**Results for point defects in crystals that contain gallium: substitution energy and change in volume per atom**

The following table holds calculated values of the substitution energy and change in volume per atom for 12 point defects in crystals that contain gallium. The calculations were done with PET-MAD-S 1.6+D3(BJ) in UPET.

| crystal | crystal structure | defect | substitution energy (eV) | change in volume (%) |
|---|---|---|---|---|
| GaP | R-3m | As-doped, +0.75% biaxial strain in the (0001) plane, cell of 28 atoms | 0.22 | 0.37 |
| GaTlTeSe | R3m | Bi-doped, cell of 28 atoms | 0.95 | 0.21 |
| GaBP2 | R3m | Si-doped, cell of 28 atoms | -0.12 | -1.10 |
| GaIn4Sb3As2 | Cm | Al-doped, cell of 30 atoms | -0.16 | -1.20 |
| Ga2SeS | P3m1 | Br-doped, cell of 32 atoms | 1.00 | 1.12 |
| Ga2AsP | Pm | Ge-doped, cell of 24 atoms | 1.34 | 0.20 |
| GaIn3Te2Se2 | P3m1 | Pb-doped, cell of 32 atoms | 1.15 | 1.22 |
| Al2GaAs2P | P3m1 | Si-doped, cell of 24 atoms | 2.18 | 0.35 |
| Y3Al2GaIn2N8 | Cm | Zr-doped, cell of 32 atoms | -0.65 | -1.82 |
| GaCuSe2 | I-42d | Au-doped, cell of 40 atoms | 0.89 | 1.14 |
| Al3Ga3Sb5As | Cm | Ge-doped, cell of 24 atoms | 0.63 | -1.96 |
| AlGa2InAs4 | R3m | N-doped, cell of 32 atoms | 1.69 | -3.62 |

No clear relation between the change in volume per atom and the substitution energy can be seen in this table.